# Calculated shear modulus, density and elastic constant C33 for crystals of space group P-3m1

For 8 crystals of space group P-3m1 the shear modulus, density and elastic constant C33 were computed with EAM, using LAMMPS 22 Jul 2025, and the results are listed below.

| crystal | shear modulus (GPa) | density (g/cm³) | C33 (GPa) |
|---|---|---|---|
| Fe2Co3Pt | 80 | 11.7 | 395 |
| Fe3Co2Pt | 80 | 11.6 | 405 |
| Ni2Pd | 53 | 9.9 | 249 |
| CoAg | 47 | 9.7 | 228 |
| Ni3Pd | 55 | 9.6 | 221 |
| Fe3Co2Pd | 62 | 9.1 | 337 |
| CoCu5 | 52 | 8.9 | 238 |
| Fe3Co2Ni | 59 | 8.3 | 330 |

If you compare elastic constants C33 and shear moduli, the crystals with the higher elastic constants C33 mostly also have the higher shear moduli. CoCu5 and Ni3Pd are a case where the trend breaks. Although CoCu5 has the higher elastic constant C33, at 238 GPa versus 221 GPa, its shear modulus is lower, at 52 GPa versus 55 GPa. The series Fe3Co2Ni 330 GPa, Fe3Co2Pd 337 GPa, Fe3Co2Pt 405 GPa changes one element down a group, and the elastic constant C33 increases each time. At the top end of the elastic constant C33 column sits Fe3Co2Pt with 405 GPa. At the bottom end sits Ni3Pd with 221 GPa.